Calculations with PBEsol in VASP gave the longitudinal speed of sound, transverse speed of sound, Young's modulus and density of 9 crystals that contain titanium. The table shows the results.

\begin{tabular}{lrrrr}
\hline
crystal & longitudinal speed of sound (km/s) & transverse speed of sound (km/s) & Young's modulus (GPa) & density (g/cm³) \\
\hline
TiCO4 (F-43m) & 9.386 & 4.056 & 95.85 & 2.1 \\
Ti2N2O (Cmc2\_1) & 6.977 & 3.111 & 76.13 & 2.9 \\
TiAl3 (Pmm2) & 7.595 & 4.471 & 166.11 & 3.4 \\
ScTi2N3 (Immm) & 10.071 & 6.071 & 460.16 & 5.1 \\
Cs2TiAg2Se4 (P4\_2/mcm) & 2.889 & 1.615 & 35.32 & 5.3 \\
Sr2TiSnO6 (Fm-3m) & 7.252 & 4.156 & 250.02 & 5.8 \\
Ti3AuC (Pm-3m) & 6.438 & 3.786 & 293.45 & 8.3 \\
TiTaMo2 (Heusler) & 5.039 & 2.102 & 135.90 & 11.0 \\
TiTa2Mo3 (P4/mmm) & 4.975 & 2.161 & 155.69 & 12.0 \\
\hline
\end{tabular}

TiTa2Mo3 has the highest density in the table, 12.0 g/cm³. TiCO4 has the lowest, 2.1 g/cm³. There is an inverse trend between the longitudinal speed of sound and the density. Crystals with a higher longitudinal speed of sound mostly show a lower density. ScTi2N3 and Ti2N2O break the pattern. The longitudinal speed of sound is 10.071 km/s for ScTi2N3 and 6.977 km/s for Ti2N2O. The density is 5.1 g/cm³ for ScTi2N3 and 2.9 g/cm³ for Ti2N2O, so that of ScTi2N3 is higher. The mean density is 3.6 g/cm³ for the 3 crystals that contain oxygen. It is 7.5 g/cm³ for the remaining ones.